# The elastic constant C33 and elastic constant C44 of crystals of three elements

We calculated the elastic constant C33 and elastic constant C44 of 12 crystals of three elements. The calculations used PBEsol and were run in the unnamed code.

| crystal | C33 (GPa) | C44 (GPa) |
|---|---|---|
| LiSbSe2 (I4_1/amd) | 81.8 | 21 |
| ScTl3C3 (P6_3/mmc) | 105.7 | 40 |
| In3AsN2 (I-4m2) | 109.3 | 36 |
| Li2HfF6 (P-31m) | 118.2 | 46 |
| Al3AsN2 (I-4m2) | 136.7 | 83 |
| Ti6SiGe2 (P-62m) | 192.8 | 97 |
| Pd6SiGe2 (P-62m) | 197.7 | 93 |
| Al3Cu2Rh (P4/mmm) | 208.8 | 101 |
| MgCdO2 (P4/nmm) | 224.6 | 66 |
| Sc2InN3 (I4/mmm) | 336.5 | 138 |
| Sc2AlN3 (I4/mmm) | 407.8 | 183 |
| Sc2HfN3 (P-3m1) | 457.7 | 183 |

At the top of the range in elastic constant C33 is Sc2HfN3, with 457.7 GPa. At the bottom is LiSbSe2, with 81.8 GPa. As a tendency, the elastic constant C33 is higher in crystals whose elastic constant C44 is higher.

Ti6SiGe2 and MgCdO2 go against this. Ti6SiGe2 has a higher elastic constant C44 (97 GPa against 66 GPa), yet its elastic constant C33 is lower (192.8 GPa against 224.6 GPa). Of the crystals in the table, 4 contain scandium. They average 326.9 GPa in elastic constant C33. The remaining crystals average 158.7 GPa.